The table below gives the elastic constant C33, elastic constant C12 and Young's modulus of 14 crystals of space group P3m1. All values were obtained from SevenNet-0 calculations carried out in SevenNet.

```
crystal     C33 (GPa)  C12 (GPa)  Young's modulus (GPa)
In3SbAs2         65.1      29.39                   36.2
Cd2TeSe          59.2      30.90                   25.5
AlGaInSb3        64.6      32.21                   37.7
Al6Sb5As         84.5      38.26                   50.9
MgMn5Se3S3       82.0      41.62                   41.8
ZnSiSb2          84.5      45.69                   25.4
Zn4TeSe2S        95.7      46.32                   52.1
MgHg7O8         137.1      68.31                   34.0
Mg4SiGeO8       304.8      71.18                  141.8
Al6CoNiRu       165.7     106.87                   76.4
TiMoC           363.3     118.70                  237.7
CrFe8W3         364.8     205.89                  220.3
TiNbCrN3        158.9     212.18                  136.1
NbW2CN2         719.7     286.09                  257.3
```

A higher elastic constant C33 is, on the whole, accompanied by a higher Young's modulus. This tendency is not without exceptions. ZnSiSb2 has a higher elastic constant C33 than AlGaInSb3 (84.5 GPa against 64.6 GPa), yet its Young's modulus is lower (25.4 GPa against 37.7 GPa). At 257.3 GPa, the Young's modulus of NbW2CN2 is the highest in the set. The lowest value, 25.4 GPa, belongs to ZnSiSb2.